Below are band gap and effective electron mass of 7 sheets that contain lead, all computed with PBE in GPAW 26.7.0.

| crystal | band gap (eV) | electron mass (mₑ) |
|---|---|---|
| PbF4 | 2.695 | 1.05 |
| PbCl2 | 3.038 | 0.45 |
| Pb4SO3 | 1.525 | 0.40 |
| Ge3Pb5Se8 | 1.174 | 0.91 |
| PbBr2 | 2.717 | 0.35 |
| Ge3PbSe4 | 1.177 | 0.54 |
| Ge6SnPbSe5S3 | 1.048 | 0.25 |

The largest effective electron mass belongs to PbF4 (1.05 mₑ), the smallest to Ge6SnPbSe5S3 (0.25 mₑ). In this table, effective electron mass and band gap show no clear relation.